**Calculated minimum direct gap and formation energy for crystals of space group C2/m**

Using GPAW with PBEsol, we calculated the minimum direct gap and formation energy for 9 crystals of space group C2/m. The table shows what came out. Unlike the other columns, the mean atomic mass is not calculated here but taken from the formula.

| crystal | minimum direct gap (eV) | formation energy (eV/atom) | mean atomic mass (u) |
|---|---|---|---|
| Ba3Ta4Pb3S16 | 1.80 | -1.07 | 87.32 |
| BaHfAg2O4 | 2.27 | -1.98 | 74.44 |
| Ba3Nb4Pb3S16 | 1.52 | -1.05 | 73.78 |
| Ba3V4Pb3S16 | 0.99 | -0.99 | 67.32 |
| Ta2CdO6 | 3.71 | -2.48 | 63.37 |
| K4NiPdAs4 | 0.26 | -0.44 | 62.12 |
| Zn2Sn3O8 | 1.40 | -1.58 | 47.30 |
| Sc2O3 | 3.92 | -3.57 | 27.58 |
| Mg2N2O7 | 0.48 | -0.94 | 17.15 |

Sc2O3 has the largest minimum direct gap here, 3.92 eV, while K4NiPdAs4 has the smallest minimum direct gap, 0.26 eV. The minimum direct gap and the formation energy mostly move in opposite directions here. Not every pair fits. Ba3Ta4Pb3S16 has a minimum direct gap of 1.80 eV and Zn2Sn3O8 one of 1.40 eV, so the minimum direct gap of Ba3Ta4Pb3S16 is larger, but the formation energy of Ba3Ta4Pb3S16 is higher: -1.07 eV/atom, compared with -1.58 eV/atom for Zn2Sn3O8. Averaged over the 5 crystals that contain oxygen, the minimum direct gap is 2.36 eV. For the rest it is 1.14 eV.